Crystals of space group P3m1 that contain antimony: estimated Vickers hardness and formation energy

The estimated Vickers hardness and formation energy given here for 10 crystals of space group P3m1 that contain antimony were obtained by calculation, using MACE-MPA-0 as implemented in MACE.

| crystal | estimated Vickers hardness (GPa) | formation energy (eV/atom) |
|---|---|---|
| Al2Ga6SbAs7 | 4.64 | -0.346 |
| AlGa3SbP3 | 5.18 | -0.318 |
| AlGaSbAs | 4.07 | -0.271 |
| Ga8Sb3As3P2 | 4.43 | -0.251 |
| In3SbAs2 | 2.72 | -0.184 |
| GaIn3Sb2As2 | 3.00 | -0.155 |
| GaInSb2 | 3.29 | -0.130 |
| AlIn2Sb3 | 2.84 | -0.120 |
| Al4B4Sb5As3 | 4.64 | 0.137 |
| InB5Sb4P2 | 6.35 | 0.269 |

In this table, the estimated Vickers hardness and the formation energy show no clear relation to each other.